Table of shear modulus, bulk modulus and mean nearest-neighbour distance for crystals of space group P-3m1

This page collects calculated shear modulus, bulk modulus and mean nearest-neighbour distance for 12 crystals of space group P-3m1. The calculations were carried out in MACE at the MACE-MPA-0 level. The mean atomic mass is not a calculated result but follows from the formula.

```
crystal     mean atomic mass (u)  shear modulus (GPa)  bulk modulus (GPa)  mean nearest-neighbour distance (Å)
Na3TaNb2O9                 38.65                97.68               180.0                               2.1603
Rb3Cr2AgO8                 42.59                 4.66                26.4                               2.0007
Ti2MnFe9N3                 46.35                83.99               190.4                               2.0409
CrMo3N4                    49.48               191.85               411.5                               2.1303
Ti3SbO2                    49.56                22.13               181.5                               2.2458
BaSr2Hf3O9                 66.14                96.81               162.1                               2.2409
Ba3Ta2PbO9                 75.01                47.87               110.2                               2.1999
VMoSe2                     76.21                43.19                79.5                               2.5371
SrSi2Sn2                   76.24                 9.04                42.8                               2.8201
Gd2SeO2                    85.09                55.33               109.7                               2.4636
ZrTa2Si3                   89.56                81.21               126.1                               2.5763
CoAuSn2                   123.33                39.01                97.9                               2.6340
```

For CrMo3N4, a shear modulus of 191.85 GPa is calculated, which is the highest in the table. The lowest shear modulus is that of Rb3Cr2AgO8, 4.66 GPa. In general, the bulk modulus is higher where the shear modulus is higher. An exception is found for Gd2SeO2 and Ti3SbO2: the shear modulus of Gd2SeO2 is higher (55.33 GPa against 22.13 GPa), yet its bulk modulus is lower (109.7 GPa against 181.5 GPa). The tendency is also broken by Na3TaNb2O9 and Ti2MnFe9N3. With 97.68 GPa, the shear modulus of Na3TaNb2O9 is higher than the 83.99 GPa of Ti2MnFe9N3, whereas its bulk modulus of 180.0 GPa is lower than the 190.4 GPa of Ti2MnFe9N3.

These results do not indicate which of the crystals can be made. Some of them have so far existed only on paper.